Below are the bulk modulus and transverse speed of sound for 12 crystals that contain antimony, calculated with PET-OMat-S+D3(BJ) as implemented in UPET.

| crystal | structure | bulk modulus (GPa) | transverse speed of sound (km/s) |
|---|---|---|---|
| Cs5Sr2Sb3 | I4/mmm | 15.91 | 1.43 |
| BiSb7Te12 | R3m | 27.80 | 1.52 |
| Sb4Te5Se | Cm | 33.03 | 1.67 |
| BiSbTe3 | P2/m | 36.04 | 1.51 |
| Bi3SbTe5Se | Cm | 36.22 | 1.55 |
| AlGa2In3Sb6 | P3m1 | 44.28 | 1.94 |
| In2SbP | Pmn2_1 | 49.84 | 2.19 |
| Al5Ga3Sb8 | Cm | 51.28 | 2.47 |
| Ga2SbAs | P3m1 | 56.92 | 2.37 |
| Al3InSbAsP2 | Pm | 66.88 | 2.97 |
| Al4SbAsP2 | Pm | 72.39 | 3.27 |
| B2SbAs | P3m1 | 115.71 | 4.11 |

The transverse speed of sound is highest for B2SbAs, at 4.11 km/s, and lowest for Cs5Sr2Sb3, at 1.43 km/s. There is a general tendency for the bulk modulus to be higher where the transverse speed of sound is higher, with some exceptions.

This does not hold for BiSb7Te12 and BiSbTe3: the transverse speed of sound of BiSb7Te12 is higher (1.52 km/s compared with 1.51 km/s), but its bulk modulus is lower, 27.80 GPa against 36.04 GPa. The 4 crystals that contain arsenic have a mean transverse speed of sound of 3.18 km/s, against 1.78 km/s for the rest.